This table gives calculated formation energy, elastic constant C13, transverse speed of sound and elastic constant C11 for 10 crystals of three elements. The method is SevenNet-l3i5, and the program is SevenNet 0.13.0.

| crystal | formation energy (eV/atom) | C13 (GPa) | transverse speed of sound (km/s) | C11 (GPa) |
|---|---|---|---|---|
| Mg3SiO5 (P4/nmm) | -2.732 | 104.56 | 4.84 | 244.98 |
| CdCS3 (R-3c) | 0.007 | 36.76 | 1.54 | 71.71 |
| ScIn3O6 (R3) | -2.042 | 105.75 | 3.13 | 259.42 |
| AlIn4P5 (R3m) | -0.288 | 35.15 | 2.97 | 117.24 |
| HfTiN2 (P-6m2) | -1.693 | 153.72 | 3.59 | 468.43 |
| YInP2 (P4/mmm) | -0.774 | 49.92 | 2.41 | 124.24 |
| AlInSe3 (R32) | -0.592 | 42.81 | 1.85 | 98.81 |
| GaIn3N4 (P3m1) | -0.042 | 84.53 | 2.92 | 208.55 |
| AlInAs2 (P-4m2) | -0.361 | 44.76 | 2.38 | 96.17 |
| TaAl2Cu (P4/mmm) | -0.256 | 119.25 | 2.45 | 195.47 |

The transverse speed of sound and the elastic constant C11 tend to rise together: a higher transverse speed of sound usually comes with a higher elastic constant C11. Compare AlIn4P5 with TaAl2Cu: a higher transverse speed of sound for AlIn4P5 (2.97 km/s against 2.45 km/s) comes with a lower elastic constant C11 (117.24 GPa against 195.47 GPa). The highest transverse speed of sound belongs to Mg3SiO5 (4.84 km/s), the lowest transverse speed of sound to CdCS3 (1.54 km/s).